Calculated volume per atom and density for crystals of space group P4/mmm

Using VASP and the optB86b-vdW method, we computed the volume per atom and density for 8 crystals of space group P4/mmm, and the table gathers them in one place. Unlike the other columns, the mean atomic mass requires no calculation of the crystal. The formula alone fixes it.

| crystal | volume per atom (Å³) | mean atomic mass (u) | density (g/cm³) |
|---|---|---|---|
| Zr2TeN | 19.2 | 81.01 | 6.995 |
| LiCdAu6 | 17.2 | 162.65 | 15.701 |
| TaNbMo6 | 16.1 | 106.19 | 10.972 |
| Ba2GePbO6 | 14.4 | 65.05 | 7.516 |
| TlCoF3 | 14.0 | 64.06 | 7.613 |
| Al2CuRu3 | 13.2 | 70.12 | 8.838 |
| Hf2CN | 12.0 | 95.75 | 13.300 |
| TiMoN2 | 9.8 | 42.96 | 7.305 |

Of all the crystals in the table, LiCdAu6 has the highest density, at 15.701 g/cm³, and Zr2TeN has the lowest, at 6.995 g/cm³. There is a general tendency in the table for a higher density to go along with a higher mean atomic mass. Compare TlCoF3 and Zr2TeN: the density is higher for TlCoF3 (7.613 g/cm³, against 6.995 g/cm³), while the mean atomic mass is lower (64.06 u, against 81.01 u). Of the two, Zr2TeN is the less dense even though its atoms are heavier. The explanation lies entirely in the space they occupy: 19.2 Å³ per atom in Zr2TeN, against 14.0 Å³ in TlCoF3.